This memo covers 11 crystals that contain iodine. Their volume per atom and Young's modulus were calculated with MACE 0.3.16 using MACE-MPA-0+D3(BJ), and the results are tabulated below.

```
crystal            volume per atom (Å³)  Young's modulus (GPa)
LaYI2O2 (Imma)                     24.7                   59.4
BaYbPI (R3m)                       33.2                   57.5
Bi2IBrO2 (P4mm)                    22.0                   54.4
Sb2SeSI2 (Pmn2_1)                  30.9                   27.5
Zn2PI (P3m1)                       25.3                   26.5
InAgI2Br2 (P2/m)                   31.5                   21.5
TiNbI8 (C2)                        36.6                   20.0
CdPbI4 (P2/m)                      38.5                   18.5
CdI2 (P4_2/nmc)                    39.6                   16.2
Cs2SnI6 (Fm-3m)                    44.3                   12.9
SbAsI3Cl3 (P3)                     36.0                   10.5
```

There is a general tendency for the Young's modulus to be lower where the volume per atom is larger. This does not hold for every pair. BaYbPI has the larger volume per atom (33.2 Å³ against 25.3 Å³ for Zn2PI), yet its Young's modulus is higher: 57.5 GPa against 26.5 GPa. Another departure from the trend is seen with CdPbI4 and SbAsI3Cl3. The volume per atom of CdPbI4 is larger than that of SbAsI3Cl3 (38.5 Å³ against 36.0 Å³), but the Young's modulus of CdPbI4 is higher, at 18.5 GPa compared with 10.5 GPa. For Young's modulus, the extremes are LaYI2O2 at 59.4 GPa and SbAsI3Cl3 at 10.5 GPa, the former being the highest and the latter the lowest in the table.